A table of longitudinal speed of sound, volume per atom and Debye temperature for crystals that contain iron

We worked through 6 crystals that contain iron in UPET, computing the longitudinal speed of sound, volume per atom and Debye temperature of each with PET-MAD-S 1.6, and the results went into the table below.

```
crystal  structure  longitudinal speed of sound (km/s)  volume per atom (Å³)  elastic Debye temperature (K)
FeSi         P2_13                               7.787                 10.71                          679.8
FeS2          Pa-3                               7.962                 13.13                          688.4
FeS2          Pnnm                               8.042                 13.47                          697.2
FeAs2         Pnnm                               6.234                 14.99                          525.3
FeSe2         Pnnm                               5.765                 16.54                          459.1
FeTe2         Pnnm                               4.880                 21.18                          360.9
```

When we lined up longitudinal speed of sound against volume per atom, the crystals with a higher longitudinal speed of sound mostly had a smaller volume per atom, though not in every case. Take FeS2 (Pnnm) and FeSi. FeS2 (Pnnm) had a higher longitudinal speed of sound (8.042 km/s vs. 7.787 km/s) but a larger volume per atom (13.47 Å³ vs. 10.71 Å³), which went against the trend. FeTe2 stood out with the largest volume per atom of the set, 21.18 Å³, and FeSi with the smallest volume per atom, 10.71 Å³. Going down the group in the series FeS2 (Pnnm) 13.47 Å³, FeSe2 16.54 Å³, FeTe2 21.18 Å³, the volume per atom rose at every step.